Below are minimum direct gaps of 10 crystals of three elements. None of the values is measured. They were computed in GPAW 26.7.0 with HSE06@PBE. Structure relaxation used a different method: PBEsol. The mean atomic mass is not a calculated result. It follows from the formula.

| crystal | structure | minimum direct gap (eV) | mean atomic mass (u) |
|---|---|---|---|
| Tl3AsS3 | R3m | 1.3 | 112.0 |
| Al3InSb4 | P-4m2 | 1.7 | 85.4 |
| LaAgO2 | P6_3/mmc | 4.6 | 69.7 |
| Cs3P2Cl9 | P-3m1 | 2.8 | 55.7 |
| Sn2Sb2O7 | P2_1/c | 2.9 | 53.9 |
| Rb2PdF6 | Fm-3m | 4.5 | 43.5 |
| LiNbS2 | P6_3/mmc | 2.1 | 41.0 |
| AlGa4N5 | I-4 | 3.5 | 37.6 |
| BaCa2F6 | P-3m1 | 9.1 | 36.8 |
| Si3Ge3N8 | Cc | 5.0 | 29.6 |

The minimum direct gap spans from 1.3 eV for Tl3AsS3 to 9.1 eV for BaCa2F6. Sorting by mean atomic mass roughly reverses the order by minimum direct gap. The crystals with a higher mean atomic mass mostly show a smaller minimum direct gap. Not every pair fits. For LaAgO2, the mean atomic mass is 69.7 u, higher than the 41.0 u of LiNbS2. Its minimum direct gap of 4.6 eV is larger than the 2.1 eV of LiNbS2.